MACE 0.3.16 calculations with MACE-MPA-0+D3(BJ) gave the distance to the site's neighbours and change in volume per atom of the 11 aluminium-doped crystals tabulated below.

| crystal | crystal structure | defect | mean distance to neighbours (Å) | change in volume (%) |
|---|---|---|---|---|
| In2SeS | P3m1 | Al-doped, cell of 32 atoms | 2.5137 | -1.1 |
| GaIn3S4 | P3m1 | Al-doped, cell of 32 atoms | 2.4134 | -1.0 |
| Si5SnC6 | P3m1 | Al-doped, cell of 36 atoms | 2.0008 | 0.8 |
| TiZnO3 | R3c | Al-doped, cell of 40 atoms | 1.9385 | -1.3 |
| ZnGeO3 | R-3 | Al-doped, cell of 40 atoms | 1.9227 | -0.6 |
| Si2Ge3SnN8 | Pm | Al-doped, cell of 42 atoms | 1.8973 | 0.9 |
| SiGeSnN4 | I2_12_12_1 | Al-doped, cell of 28 atoms | 1.8821 | -2.8 |
| HfZnF6 | Fm-3m | Al-doped, cell of 32 atoms | 1.8491 | -9.2 |
| MgZnO2 | P3m1 | Al-doped, cell of 32 atoms | 1.8052 | -0.2 |
| Cd3Cu2Sn3O8 | C2 | Al-doped, cell of 32 atoms | 1.7974 | 0.5 |
| Li2TiGeO5 | P4/nmm | Al-doped, cell of 36 atoms | 1.7693 | 0.1 |

The distance to the site's neighbours ranges from 1.7693 Å for Al-doped Li2TiGeO5 to 2.5137 Å for Al-doped In2SeS. The distance to the site's neighbours and the change in volume per atom show no clear relation in this table. The 5 crystals that contain oxygen have a mean distance to the site's neighbours of 1.8466 Å, the others one of 2.0927 Å.